Gap between filled and empty levels, maximum shift of a host atom and defect formation energy in a set of point defects in crystals that contain sulfur

To get a feel for how such data can be read, we start from a table of 15 point defects in crystals that contain sulfur. Their gap between filled and empty levels, maximum shift of a host atom and defect formation energy were calculated with r2SCAN in VASP.

| crystal | crystal structure | defect | gap between filled and empty levels (eV) | max. shift of a host atom (Å) | defect formation energy (eV) |
|---|---|---|---|---|---|
| RbLuS2 | R-3m | S interstitial, cell of 29 atoms | 2.73 | 1.0 | 1.6 |
| ZnS | wurtzite | Zn interstitial, cell of 37 atoms | 1.08 | 0.1 | 5.4 |
| Sc2SO2 | P6_3/mmc | S interstitial, cell of 31 atoms | 1.06 | 1.0 | 4.3 |
| Cd5HgS6 | P3m1 | Hg-on-Cd antisite (site 4 of 5), cell of 36 atoms | 0.99 | 0.0 | 1.2 |
| Cd5HgSe3S3 | P3m1 | S vacancy (site 3 of 3), cell of 35 atoms | 0.93 | 0.8 | 3.1 |
| Zn6TeSe3S2 | P3m1 | Se vacancy (site 1 of 3), cell of 35 atoms | 0.80 | 0.6 | 4.0 |
| SnPb4S5 | Immm | Pb vacancy (site 2 of 2), cell of 29 atoms | 0.66 | 0.4 | 1.4 |
| Mg3Zn5S8 | Pm | Mg vacancy (site 3 of 3), cell of 31 atoms | 0.14 | 0.2 | 6.0 |
| Cd3Hg3Se5S | P3m1 | S-on-Se antisite (site 1 of 5), cell of 36 atoms | 0.05 | 0.1 | 0.0 |
| HfTiS4 | Pc | S vacancy (site 1 of 4), cell of 23 atoms | 0.02 | 0.6 | 2.4 |
| BiSbS3 | – | Sb vacancy, sheet, cell of 19 atoms | 0.00 | 0.6 | 3.1 |
| Hg6Te3Se2S | P3m1 | Se vacancy (site 2 of 2), cell of 35 atoms | 0.00 | 2.1 | 1.3 |
| ZrSeS | Imma | Se vacancy, cell of 23 atoms | 0.00 | 0.4 | 3.1 |
| ReTeS | F-43m | H interstitial, cell of 25 atoms | 0.00 | 0.1 | 1.5 |
| ZrSiS | P4/nmm | S interstitial, cell of 25 atoms | 0.00 | 1.5 | 4.9 |

It is worth checking whether the defect formation energy and the gap between filled and empty levels are related, but in this table there is no clear connection between them. We treat every defect as neutral, and the energies assume that atoms are exchanged with the pure elements.